The following table reports calculated densities for 10 crystals that contain gallium. The calculations were made with r2SCAN, and VASP 6.6.1 was used throughout. The values of mean atomic mass are taken from the formula of each crystal and were not calculated.

| crystal | density (g/cm³) | mean atomic mass (u) |
|---|---|---|
| GaPt6SiGe (P-6) | 16.382 | 149 |
| GaCuRe2 (P4/mmm) | 15.534 | 126 |
| GaInSb2 (Pmn2_1) | 5.558 | 107 |
| Al4GaSb4As (Cm) | 4.391 | 74 |
| Sc5ZrGaTe2 (Amm2) | 5.253 | 71 |
| Ga2In3P5 (I-4m2) | 4.526 | 64 |
| AlGa2SbP2 (P3m1) | 4.209 | 58 |
| Ga5In3N8 (P3m1) | 6.443 | 50 |
| V2AlGaO8 (P-1) | 4.771 | 27 |
| AlGaH6 (Imma) | 1.813 | 13 |

The density ranges from 1.813 g/cm³ for AlGaH6 to 16.382 g/cm³ for GaPt6SiGe. Crystals with a higher density tend, on the whole, to have a higher mean atomic mass as well. The tendency does not hold for Ga5In3N8 and Al4GaSb4As. With a density of 6.443 g/cm³, Ga5In3N8 lies above Al4GaSb4As at 4.391 g/cm³, yet the mean atomic mass of Ga5In3N8 is lower, with 50 u against 74 u. Although its atoms are heavier, Al4GaSb4As is the less dense of the two, because they take up more room: 27.97 Å³ per atom against 12.97 Å³ for Ga5In3N8. The mean density is 3.796 g/cm³ for the 4 crystals that contain aluminium, as against 8.949 g/cm³ for the rest of the table.